**Crystals that contain tin and their volume per atom, minimum direct gap and formation energy**

Here we have 8 crystals that contain tin, and for each one the table lists the volume per atom, minimum direct gap and formation energy, which we calculated with PBEsol in VASP 6.6.1.

| crystal | structure | volume per atom (Å³) | minimum direct gap (eV) | formation energy (eV/atom) |
|---|---|---|---|---|
| BaSnB2O6 | R-3 | 12.96 | 4.06 | −2.47 |
| CaHf2SnO6 | Amm2 | 13.36 | 2.95 | −3.04 |
| Zr2SnPb3O9 | Cmmm | 14.03 | 2.54 | −2.19 |
| Hf2GeSnO8 | C2/m | 10.52 | 2.07 | −2.48 |
| Mg2SnO3 | P-3m1 | 11.35 | 0.88 | −2.08 |
| Sn3N4 | P31c | 16.89 | 0.31 | 0.19 |
| SnS2 | I4/m | 26.54 | 0.27 | −0.34 |
| Cd2SnO4 | spinel | 13.91 | 0.15 | −1.29 |

Among these crystals, Sn3N4 has the highest formation energy, 0.19 eV/atom, while CaHf2SnO6 has the lowest, −3.04 eV/atom. A crystal with a larger minimum direct gap here usually has a lower formation energy, though it isn't a strict rule. If you compare Sn3N4 with Cd2SnO4, it goes against the trend. Sn3N4 has the larger minimum direct gap (0.31 eV against 0.15 eV), and still its formation energy (0.19 eV/atom) is higher than that of Cd2SnO4 (−1.29 eV/atom).